We ran PBEsol calculations in VASP for 10 crystals of three elements and report their formation energy, density, density of states near the Fermi level and mean nearest-neighbour distance in the following table.

| crystal | structure | formation energy (eV/atom) | density (g/cm³) | DOS within 0.2 eV of the Fermi level (states/eV per atom) | mean nearest-neighbour distance (Å) |
|---|---|---|---|---|---|
| TaNbAs2 | Pmm2 | -0.6722 | 10.28 | 0.17 | 2.61 |
| GaPd2Sb | Pmn2_1 | -0.5386 | 9.63 | 0.28 | 2.57 |
| AlGaAu | half-Heusler | -0.3514 | 8.94 | 0.29 | 2.61 |
| Al2CoW | P4/mmm | -0.2582 | 9.35 | 0.53 | 2.51 |
| TiCo4Ge | P-6m2 | -0.1917 | 8.75 | 1.01 | 2.35 |
| ZnCuTe2 | P3m1 | -0.1640 | 6.14 | 0.49 | 2.55 |
| Ni5AuSn2 | Amm2 | -0.1574 | 11.26 | 0.59 | 2.57 |
| Cu3Au3Sn2 | P-6m2 | -0.0171 | 12.79 | 0.28 | 2.72 |
| In2CoNi2 | P3m1 | 0.0698 | 8.79 | 1.16 | 2.46 |
| RuMoN | P4/nmm | 0.2293 | 10.03 | 0.85 | 2.00 |

The largest mean nearest-neighbour distance belongs to Cu3Au3Sn2, at 2.72 Å. The smallest belongs to RuMoN, at 2.00 Å. As a rule, the density of states near the Fermi level tends to be lower where the mean nearest-neighbour distance is larger. Compare In2CoNi2 and RuMoN: In2CoNi2 has a larger mean nearest-neighbour distance, 2.46 Å against 2.00 Å, and still its density of states near the Fermi level of 1.16 states/eV per atom is higher than the 0.85 states/eV per atom of RuMoN.